### Selected crystals that contain selenium and their calculated Poisson's ratio and elastic constant C44

This table gives calculated values of the Poisson's ratio and elastic constant C44 for 7 crystals that contain selenium. The calculations used HSE06+D3 and were carried out in VASP 6.6.1.

| crystal | structure | Poisson's ratio | C44 (GPa) |
|---|---|---|---|
| Al2TeSe | P3m1 | 0.239 | 4.6 |
| ZrSe2 | CdI2 type | 0.211 | 6.6 |
| Zr2SeS3 | P-3m1 | 0.220 | 5.5 |
| SeCO | R3m | 0.253 | 1.5 |
| Ga2TeSe | P3m1 | 0.234 | 5.9 |
| Zr2Se3S | P-3m1 | 0.214 | 6.1 |
| ScSiSe3 | P-31m | 0.245 | 4.1 |

The values of the elastic constant C44 span the interval between 1.5 GPa, found for SeCO, and 6.6 GPa, found for ZrSe2. Crystals with a higher elastic constant C44 generally have a lower Poisson's ratio, although the relation is not strict. One deviation concerns Ga2TeSe and Zr2SeS3. The elastic constant C44 is higher for Ga2TeSe, at 5.9 GPa against 5.5 GPa, but the Poisson's ratio of Ga2TeSe, 0.234, is higher than that of Zr2SeS3, 0.220. Taken as a group, the 3 crystals that contain zirconium reach a mean elastic constant C44 of 6.1 GPa. The mean for the rest of the table is 4.0 GPa.